Table of lattice parameter a and Debye temperature for crystals with the cubic perovskite structure

This section collects lattice parameter a and Debye temperature for 10 crystals with the cubic perovskite structure. All values are my own PBEsol results from Quantum ESPRESSO.

```
crystal,a (Å),elastic Debye temperature (K)
CsPbBr3,5.883,131.9
CaTlF3,4.421,270.1
GaBiO3,3.851,474.3
KMgF3,3.988,546.7
KGeI3,5.836,161.3
HfSnO3,4.105,445.4
KCoF3,4.027,401.8
KCaF3,4.403,410.3
CsSnI3,6.161,125.8
NaZnF3,3.994,410.7
```

Of all entries, KMgF3 shows the highest Debye temperature (546.7 K) and CsSnI3 the lowest (125.8 K). Crystals with a higher Debye temperature mostly have a smaller lattice parameter a.

KMgF3 goes against this. Its Debye temperature is higher than that of GaBiO3 (546.7 K against 474.3 K), yet its lattice parameter a is larger (3.988 Å against 3.851 Å). Among the 5 entries that contain fluorine, the Debye temperature averages 407.9 K. The remaining crystals average 267.7 K.